## Substitution energy and maximum gap near the Fermi level for silver-doped crystals that contain oxygen

Below are the substitution energy and maximum gap near the Fermi level of 6 silver-doped crystals that contain oxygen. All values were calculated at the PBEsol level with GPAW.

```json
[
  {"crystal": "CdHClO", "crystal structure": "P6_3mc", "defect": "Ag-doped, cell of 32 atoms", "substitution energy (eV)": 2.8, "max. gap near the Fermi level (eV)": 1.481},
  {"crystal": "Mg2ZnO3", "crystal structure": "P-3m1", "defect": "Ag-doped, cell of 24 atoms", "substitution energy (eV)": 3.8, "max. gap near the Fermi level (eV)": 1.341},
  {"crystal": "Mg3CdO4", "crystal structure": "Amm2", "defect": "Ag-doped, cell of 32 atoms", "substitution energy (eV)": 2.8, "max. gap near the Fermi level (eV)": 1.079},
  {"crystal": "MgZnGeSnO6", "crystal structure": "R3", "defect": "Ag-doped, cell of 40 atoms", "substitution energy (eV)": 6.8, "max. gap near the Fermi level (eV)": 1.063},
  {"crystal": "SnSiO4", "crystal structure": "Cmmm", "defect": "Ag-doped, cell of 24 atoms", "substitution energy (eV)": 8.8, "max. gap near the Fermi level (eV)": 0.791},
  {"crystal": "TiSiO4", "crystal structure": "Cmmm", "defect": "Ag-doped, cell of 24 atoms", "substitution energy (eV)": 9.1, "max. gap near the Fermi level (eV)": 0.667}
]
```

On the whole, the substitution energy runs against the maximum gap near the Fermi level: where the maximum gap near the Fermi level is larger, the substitution energy is usually lower. One departure from the trend: Ag-doped Mg2ZnO3 has a larger maximum gap near the Fermi level than Ag-doped Mg3CdO4 (1.341 eV versus 1.079 eV), while its substitution energy is higher (3.8 eV versus 2.8 eV). The maximum gap near the Fermi level ranges from 0.667 eV for Ag-doped TiSiO4 to 1.481 eV for Ag-doped CdHClO. Ag-doped Mg3CdO4 and Ag-doped MgZnGeSnO6 are practically equal in maximum gap near the Fermi level (1.079 eV, 1.063 eV) yet differ clearly in substitution energy (2.8 eV, 6.8 eV).

The defects are neutral, and their energies refer to atoms exchanged with the pure elements.